**Calculated density of states near the Fermi level and formation energy of crystals of two elements**

Values of density of states near the Fermi level and formation energy were computed with PBEsol in VASP for 18 crystals of two elements. They are listed below.

| crystal | structure | DOS within 0.2 eV of the Fermi level (states/eV per atom) | formation energy (eV/atom) |
|---|---|---|---|
| VSi2 | P6_422 | 0.58 | -0.594 |
| Al4Te | P4_2/nmc | 0.46 | 0.228 |
| Nb3Ag | Cu3Au type | 1.26 | 0.231 |
| La3Sn7 | Cmmm | 0.52 | -0.714 |
| Al2Ga | P-3m1 | 0.39 | 0.007 |
| CuIr2 | P4/mmm | 1.40 | 0.907 |
| AlMo | R-3m | 0.64 | 0.000 |
| Mo3N | P6_322 | 0.68 | -0.313 |
| NbAu3 | P4/mmm | 0.55 | -0.141 |
| AgAu2 | I4/mmm | 0.31 | -0.040 |
| MnFe3 | Pmm2 | 1.12 | -0.055 |
| In5Hg | P-6m2 | 0.43 | 0.002 |
| Cu2Sn | I4/mmm | 0.26 | 0.057 |
| NbAg | Cmme | 0.60 | 0.065 |
| Al4Rh3 | I4/mmm | 0.38 | -0.913 |
| Hf2Ir | I4/mcm | 0.94 | -0.706 |
| Ag3Sb | Cu3Au type | 0.27 | 0.012 |
| ZrGa | Pnma | 0.56 | -0.683 |

The density of states near the Fermi level is highest for CuIr2 (1.40 states/eV per atom) and lowest for Cu2Sn (0.26 states/eV per atom). Comparing the density of states near the Fermi level with the formation energy for these crystals gives no clear relation.